# Computed entropy at 298 K, electronic permittivity, linear thermal expansion coefficient at 300 K and band gap for crystals that contain tellurium

For 8 crystals that contain tellurium, the table gives the entropy at 298 K, electronic permittivity, linear thermal expansion coefficient at 300 K and band gap obtained from PBEsol calculations in VASP 6.6.1.

| crystal | entropy at 298 K (J/(K·mol of atoms)) | electronic relative permittivity | linear thermal expansion at 300 K (×10⁻⁶/K) | band gap (eV) |
|---|---|---|---|---|
| MgTe (zinc blende) | 38.81 | 5.58 | 3.80 | 2.346 |
| Mg3ZnTe4 (P-43m) | 39.49 | 6.32 | 4.99 | 1.837 |
| Be2TeSe (P-4m2) | 24.20 | 6.92 | 7.36 | 1.699 |
| LiAlTe2 (I-42d) | 35.62 | 6.30 | 8.92 | 2.240 |
| TaCu3Te4 (P-43m) | 39.90 | 10.02 | 12.47 | 1.044 |
| Sr2TeS (P4/mmm) | 42.19 | 5.61 | 19.29 | 1.746 |
| K2Te (antifluorite) | 48.19 | 3.54 | 27.62 | 2.156 |
| Rb6TeSe2 (Immm) | 53.24 | 3.46 | 28.60 | 1.823 |

Of all entries, Rb6TeSe2 shows the largest linear thermal expansion coefficient at 300 K and MgTe the smallest, with 28.60 ×10⁻⁶/K and 3.80 ×10⁻⁶/K respectively. Where the entropy at 298 K is higher, the linear thermal expansion coefficient at 300 K is usually larger too. Compare MgTe and Be2TeSe. Although the entropy at 298 K of MgTe is higher (38.81 J/(K·mol of atoms) against 24.20 J/(K·mol of atoms)), its linear thermal expansion coefficient at 300 K (3.80 ×10⁻⁶/K) is smaller than the 7.36 ×10⁻⁶/K of Be2TeSe. Likewise, Mg3ZnTe4 has a higher entropy at 298 K than LiAlTe2 (39.49 J/(K·mol of atoms) and 35.62 J/(K·mol of atoms), respectively), but the linear thermal expansion coefficient at 300 K of Mg3ZnTe4 is smaller, at 4.99 ×10⁻⁶/K against 8.92 ×10⁻⁶/K.